The following table contains the density and band gap of 8 crystals of space group P-43m that contain selenium. None of the values are measured. They were obtained from calculations with PBE in VASP.

```
crystal      density (g/cm³)  band gap (eV)
NbCu3Se4               5.296            1.4
CdHg3Se4               6.991            0.0
Na3YZnSe4              3.493            1.4
NaLi4Ag3Se4            4.551            0.7
Cd4Se3S                5.171            0.6
Zn4Se3O                5.251            0.3
VCu3Se4                5.137            0.8
TaCu3Se4               6.044            1.6
```

Knowing the density of a crystal in this table does not allow a reliable guess at its band gap. In this set, CdHg3Se4 stands at the top in density, with 6.991 g/cm³, and Na3YZnSe4 at the bottom, with 3.493 g/cm³.